### Calculated mean nearest-neighbour distance and refractive index at 589 nm of crystals that contain gallium

We calculated the mean nearest-neighbour distance and refractive index at 589 nm of 16 crystals that contain gallium with r2SCAN, using VASP, and collect the results in the table below.

| crystal | mean nearest-neighbour distance (Å) | refractive index at 589 nm |
|---|---|---|
| GaInCu2S4 (I-42m) | 2.32 | 2.948 |
| GaInAg2S4 (I-42m) | 2.38 | 2.693 |
| GaIn3S6 (P1) | 2.35 | 2.602 |
| ZnGa2In2CuO8 (Pm) | 1.97 | 2.134 |
| Ga8AgAu (C222) | 2.61 | 2.336 |
| Li8Al3GaRh4 (P-43m) | 2.55 | 1.704 |
| Ga2S3 (Cc) | 2.25 | 2.593 |
| GaCd2AgO4 (I-4) | 2.01 | 2.039 |
| GaInAu2S4 (I-42m) | 2.38 | 2.839 |
| Ga4In3AgS8 (P4/m) | 2.44 | 2.459 |
| Li4AlGaRh2 (P-4m2) | 2.56 | 1.705 |
| Sc3GaN4 (P-43m) | 2.04 | 2.655 |
| InGaZnO4 (R3m) | 1.99 | 2.052 |
| GaBSbAs (Pmm2) | 2.29 | 4.113 |
| ScGa3N4 (P-43m) | 1.98 | 2.535 |
| Ga4InAg3S8 (P4/m) | 2.42 | 3.020 |

Of all entries, the refractive index at 589 nm is highest for GaBSbAs, at 4.113, and lowest for Li8Al3GaRh4, at 1.704. The mean nearest-neighbour distance and the refractive index at 589 nm vary largely independently of one another in the present data. The steps down the group in the series GaInCu2S4 2.948, GaInAg2S4 2.693, GaInAu2S4 2.839 do not produce a uniform change in the refractive index at 589 nm.